# Crystals with the wurtzite structure: minimum direct gaps

Using LDA in Elk, the minimum direct gaps were calculated for 7 crystals with the wurtzite structure, and these values make up the table below. Before these calculations, the structures of the crystals had been relaxed with a different method, r2SCAN. The mean atomic mass in the table is not a result of the calculations, since it follows directly from the chemical formula.

| crystal | minimum direct gap (eV) | mean atomic mass (u) |
|---|---|---|
| BP | 2.723 | 20.89 |
| GeS | 1.518 | 52.34 |
| ZnSe | 1.075 | 72.18 |
| CdS | 0.880 | 72.23 |
| LaN | 1.451 | 76.46 |
| CdSe | 0.326 | 95.69 |
| CdTe | 0.438 | 120.00 |

At 2.723 eV, the minimum direct gap of BP is the largest in the table, whereas CdSe has the smallest minimum direct gap, with 0.326 eV. Crystals with a larger minimum direct gap tend to have a lower mean atomic mass, although this is a general tendency and not a strict rule. When LaN and ZnSe are compared, the tendency is reversed: LaN has the larger minimum direct gap, 1.451 eV against 1.075 eV, yet its mean atomic mass is higher, 76.46 u against 72.18 u. For the series CdS 0.880 eV, CdSe 0.326 eV, CdTe 0.438 eV, in which a single element moves down its group, the minimum direct gap changes irregularly rather than rising or falling throughout. A mean minimum direct gap of 0.548 eV is found for the 3 crystals that contain cadmium, against 1.692 eV for all the others.